**Point defects in crystals that contain tin: change in volume per atom and distance to the site's neighbours**

Below are the change in volume per atom and distance to the site's neighbours of 13 point defects in crystals that contain tin, as calculated using LDA in SIESTA 5.4.2.

```json
[
  {"crystal": "SnO", "crystal structure": "P4/nmm", "defect": "12.5% Ga, +2.4% biaxial strain in the (001) plane", "change in volume (%)": -1.50, "mean distance to neighbours (Å)": 2.065},
  {"crystal": "YSn3", "crystal structure": "Cu3Au type", "defect": "25% Hf", "change in volume (%)": -1.73, "mean distance to neighbours (Å)": 3.197},
  {"crystal": "Ag2AuSn", "crystal structure": "P3m1", "defect": "12.5% Cd", "change in volume (%)": 1.30, "mean distance to neighbours (Å)": 2.994},
  {"crystal": "CdSnP2", "crystal structure": "I-42d", "defect": "Ga-doped, cell of 40 atoms", "change in volume (%)": -1.33, "mean distance to neighbours (Å)": 2.361},
  {"crystal": "Li2Sn5", "crystal structure": "P4/mbm", "defect": "5% Bi", "change in volume (%)": 1.00, "mean distance to neighbours (Å)": 3.076},
  {"crystal": "SiGe2Sn", "crystal structure": "R3m", "defect": "14.3% Bi", "change in volume (%)": 1.91, "mean distance to neighbours (Å)": 2.720},
  {"crystal": "PtSnS4", "crystal structure": "P2/m", "defect": "6.25% As, −2.25% biaxial strain in the (001) plane", "change in volume (%)": 0.59, "mean distance to neighbours (Å)": 2.632},
  {"crystal": "Ni3Sn2S2", "crystal structure": "R-3m", "defect": "12.5% As", "change in volume (%)": -1.42, "mean distance to neighbours (Å)": 2.639},
  {"crystal": "Si3Sn", "crystal structure": "P-4m2", "defect": "10% Bi", "change in volume (%)": 0.37, "mean distance to neighbours (Å)": 2.668},
  {"crystal": "GeSn", "crystal structure": "zinc blende", "defect": "25% In", "change in volume (%)": -0.32, "mean distance to neighbours (Å)": 2.613},
  {"crystal": "CuAg5Sn2", "crystal structure": "P2_1/m", "defect": "12.5% Bi", "change in volume (%)": 1.19, "mean distance to neighbours (Å)": 2.964},
  {"crystal": "BaSnO3", "crystal structure": "cubic perovskite", "defect": "4.17% S", "change in volume (%)": 3.47, "mean distance to neighbours (Å)": 2.297},
  {"crystal": "TiSnO4", "crystal structure": "Cmmm", "defect": "Zr-doped, cell of 24 atoms", "change in volume (%)": 2.76, "mean distance to neighbours (Å)": 2.068}
]
```

The change in volume per atom and the distance to the site's neighbours do not appear to be related in any consistent way here. For the 3 entries that contain oxygen, the mean distance to the site's neighbours is 2.143 Å. The remaining entries have a mean of 2.786 Å. At the top of the range for distance to the site's neighbours is YSn3 with 25% Hf, with 3.197 Å. At the bottom is SnO with 12.5% Ga, with 2.065 Å.